Listed here are 13 crystals of space group Pmm2 that contain oxygen together with their density and volume per atom. The values were computed with LDA in CP2K. With LDA, calculated volumes are usually a little too small, and the densities correspondingly a little too large. Calculations of this kind do not show whether all of these crystals can be made, and some of them exist only on paper.

| crystal | density (g/cm³) | volume per atom (Å³) |
|---|---|---|
| Cr4S3Br4O | 4.43 | 19.99 |
| MgCdSnO3 | 5.04 | 16.65 |
| CsGaSeO | 5.05 | 24.45 |
| In2BrClO2 | 5.30 | 19.69 |
| CdGeBr2O2 | 5.77 | 18.09 |
| ZnSn3O4 | 6.05 | 16.65 |
| CdGeI2O2 | 6.15 | 21.18 |
| ZnCd2SnO4 | 6.53 | 15.04 |
| Sn3PbO4 | 7.56 | 17.22 |
| ZrTi2Pb3O9 | 8.19 | 12.88 |
| ZrTiPb2O6 | 8.19 | 13.17 |
| ZrSnPb2O6 | 8.77 | 13.64 |
| TiSnPb2O6 | 8.83 | 12.73 |

The largest volume per atom in the table is that of CsGaSeO, at 24.45 Å³, and the smallest is that of TiSnPb2O6, at 12.73 Å³. In general, the volume per atom is smaller where the density is higher. One departure from this concerns CdGeI2O2 and MgCdSnO3. Although the density of CdGeI2O2 is higher, at 6.15 g/cm³ against 5.04 g/cm³, its volume per atom is larger, at 21.18 Å³ against 16.65 Å³. Comparing CdGeI2O2 with MgCdSnO3: the volume per atom is larger for CdGeI2O2, but so is the mean atomic mass, 78.47 u against 50.57 u. With density given by mass over volume per atom, the heavier atoms make CdGeI2O2 the denser of the two. MgCdSnO3 and CsGaSeO have nearly the same density (5.04 g/cm³ and 5.05 g/cm³) but clearly different values of volume per atom (16.65 Å³ and 24.45 Å³). A mean volume per atom of 12.93 Å³ is found for the 3 crystals that contain titanium, and one of 18.26 Å³ for the others.